### Fermi velocity and density of states near the Fermi level, crystals of two elements

This table gives 12 crystals of two elements with their Fermi velocity and density of states near the Fermi level, calculated in Elk 10.4.9 with PBE. All structures had been relaxed with PBEsol before these calculations. Mean atomic mass is not a calculated result. It follows from the formula.

```
crystal              mean Fermi velocity (×10⁵ m/s)  DOS within 0.2 eV of the Fermi level (states/eV per atom)  mean atomic mass (u)
WMo (CsCl type)                                6.43                                                       0.51                139.90
Ir2P (antifluorite)                           10.06                                                       0.29                138.47
TaNb3 (Fm-3m)                                  5.40                                                       1.42                114.92
CdAg (CsCl type)                              14.64                                                       0.25                110.14
AlRh (R-3m)                                    5.29                                                       0.70                 64.95
MoN (WC type)                                  6.41                                                       0.53                 54.98
NbC (zinc blende)                              5.42                                                       0.49                 52.46
Al2Mo (I4/mmm)                                 3.08                                                       0.90                 49.97
CoSi2 (fluorite)                               7.59                                                       0.34                 38.37
FeN (zinc blende)                              3.72                                                       0.64                 34.93
CaSi (Cmcm)                                    3.48                                                       0.45                 34.08
VO2 (fluorite)                                 1.46                                                       0.66                 27.65
```

- Density of states near the Fermi level is highest for TaNb3 (1.42 states/eV per atom) and lowest for CdAg (0.25 states/eV per atom).
- On the whole, density of states near the Fermi level runs against Fermi velocity: the higher the Fermi velocity, the lower the density of states near the Fermi level, with exceptions.
- One exception: the Fermi velocity of TaNb3 is higher than that of CaSi, 5.40 ×10⁵ m/s against 3.48 ×10⁵ m/s, yet its density of states near the Fermi level, 1.42 states/eV per atom, is higher than 0.45 states/eV per atom.
- For TaNb3 and NbC, Fermi velocity nearly matches (5.40 ×10⁵ m/s vs 5.42 ×10⁵ m/s), but density of states near the Fermi level does not (1.42 states/eV per atom vs 0.49 states/eV per atom).